The table lists the density and lattice parameter a of 7 crystals of space group P6/mmm that contain ruthenium, calculated with r2SCAN in VASP 6.6.1. Unlike the other columns, the mean atomic mass comes directly from the formula.

```
crystal     density (g/cm³)  a (Å)  mean atomic mass (u)
ZrRu6Si6              7.673   5.35                    67
LaYRu6B4              9.092   5.53                    73
YRu3Si2               7.770   5.55                    75
LuYRu6C4             10.210   5.45                    77
LuRu3B2              10.735   5.45                    83
LaLuRu6Si4            8.819   5.57                    86
LaRu2                 8.286   4.16                   114
```

No consistent trend connects the lattice parameter a with the density in the table. The largest lattice parameter a belongs to LaLuRu6Si4 (5.57 Å) and the smallest to LaRu2 (4.16 Å).